Table: volume per atom, shear modulus, bulk modulus and density for crystals of space group Pm that contain phosphorus

What follows are 11 crystals of space group Pm that contain phosphorus with their volume per atom, shear modulus, bulk modulus and density. Every value comes from our own PET-MAD-S 1.6 calculations in UPET 0.3.1.

| crystal | volume per atom (Å³) | shear modulus (GPa) | bulk modulus (GPa) | density (g/cm³) |
|---|---|---|---|---|
| Ga4In6Sb3AsP6 | 26.4 | 30 | 58.9 | 5.02 |
| Ga2In3SbAsP3 | 25.7 | 31 | 60.3 | 5.00 |
| Al2Ga2PN3 | 12.8 | 87 | 160.1 | 4.32 |
| NaLaZnCd3P4 | 22.3 | 30 | 59.1 | 5.12 |
| GaIn5Sb3P3 | 29.1 | 26 | 53.2 | 5.24 |
| Ga4Sb2AsP | 24.9 | 38 | 58.2 | 5.23 |
| Al2Ga4Sb2PN3 | 18.6 | 34 | 77.9 | 4.83 |
| Al2GaIn3As4P2 | 24.7 | 34 | 64.4 | 4.65 |
| Al2Ga4SbP2N3 | 16.2 | 52 | 96.5 | 4.76 |
| GaIn5Sb3AsP2 | 29.6 | 25 | 51.8 | 5.36 |
| Al3GaSb2AsP | 25.3 | 33 | 61.0 | 4.10 |

Crystals with a larger volume per atom tend to have a lower shear modulus, though this is a tendency and not a strict rule. For Al3GaSb2AsP and NaLaZnCd3P4 the rule breaks down. The volume per atom is 25.3 Å³ for Al3GaSb2AsP and 22.3 Å³ for NaLaZnCd3P4, while the shear modulus is 33 GPa for Al3GaSb2AsP and 30 GPa for NaLaZnCd3P4, so the shear modulus of Al3GaSb2AsP is higher. Averaged over the 3 crystals that contain nitrogen, the shear modulus is 58 GPa, compared with 31 GPa for the remaining ones. The highest shear modulus belongs to Al2Ga2PN3, with 87 GPa, and the lowest shear modulus to GaIn5Sb3AsP2, with 25 GPa.